The following table reports the maximum zone-centre phonon frequency without LO shift and volume per atom of 12 crystals that contain iodine. All values were computed at the rev-vdW-DF2 level with CP2K 2026.2.

```
crystal             structure  max. phonon at Γ, no LO shift (cm⁻¹)  volume per atom (Å³)
SrPbPI                   Pmm2                                267.16                 45.06
HfI4                     P2/c                                192.72                 41.17
BaPbAsI                  Pmm2                                165.43                 51.13
Ag2PbSbI                 P3m1                                151.87                 31.17
Cs3RbI4                 Im-3m                                 77.74                 46.56
BaPbPI                   Pmm2                                254.01                 48.75
SrCaAsI                  Pmm2                                237.06                 44.46
Rb2Sr2I3Cl3              Pmmm                                262.84                 43.79
SrPbAsI                  Pmm2                                174.69                 47.34
CsGeI3       cubic perovskite                                 67.65                 42.48
Ag2PbPI                  P3m1                                269.56                 27.44
Au2ICl                   P4mm                                181.16                 26.11
```

Among the crystals considered, BaPbAsI has the largest volume per atom (51.13 Å³) and Au2ICl the smallest (26.11 Å³). Within this set, the volume per atom does not vary in any consistent way with the maximum zone-centre phonon frequency without LO shift. For SrPbPI and Ag2PbPI, the maximum zone-centre phonon frequency without LO shift is almost equal (267.16 cm⁻¹ and 269.56 cm⁻¹), but the volume per atom is 45.06 Å³ and 27.44 Å³, respectively.